This screening covered 14 iodine-doped crystals. Their distance to the site's neighbours and change in volume per atom were computed with PET-OMat-S+D3(BJ) in UPET 0.3.1 and are collected in the table.

| crystal | crystal structure | defect | mean distance to neighbours (Å) | change in volume (%) |
|---|---|---|---|---|
| W4TeSe7 | P3m1 | I-doped, cell of 36 atoms | 2.75 | 1.2 |
| WMoTe2Se2 | P3m1 | I-doped, cell of 24 atoms | 2.73 | 0.4 |
| BiSb3Te5Se | R3m | I-doped, cell of 30 atoms | 3.21 | 2.0 |
| Hf5Se2S8 | P-3m1 | I-doped, cell of 45 atoms | 2.94 | 0.7 |
| Ga2SeS | P-6m2 | I-doped, cell of 32 atoms | 2.76 | 3.3 |
| Se | P3_121 | I-doped, cell of 27 atoms | 2.78 | 1.7 |
| WMo3Te4Se4 | P3m1 | I-doped, cell of 36 atoms | 2.71 | 0.3 |
| Sb2Te3 | R-3m | I-doped, cell of 35 atoms | 3.21 | 1.0 |
| Ga3InTe2Se2 | P3m1 | I-doped, cell of 32 atoms | 2.94 | 0.2 |
| Zn3Te2Se | I-4m2 | I-doped, cell of 30 atoms | 2.83 | 1.2 |
| InBi3Se3S3 | Cm | I-doped, cell of 30 atoms | 3.26 | 1.8 |
| Al2SeS | P-6m2 | I-doped, cell of 72 atoms | 2.75 | 1.3 |
| Rb2MnCl6 | Fm-3m | I-doped, cell of 36 atoms | 2.66 | 2.4 |
| Zr2SeS3 | P3m1 | I-doped, cell of 24 atoms | 2.94 | 2.7 |

The change in volume per atom and the distance to the site's neighbours appear to vary independently here. At the two ends of the distance to the site's neighbours range stand I-doped InBi3Se3S3, at the top with 3.26 Å, and I-doped Rb2MnCl6, at the bottom with 2.66 Å.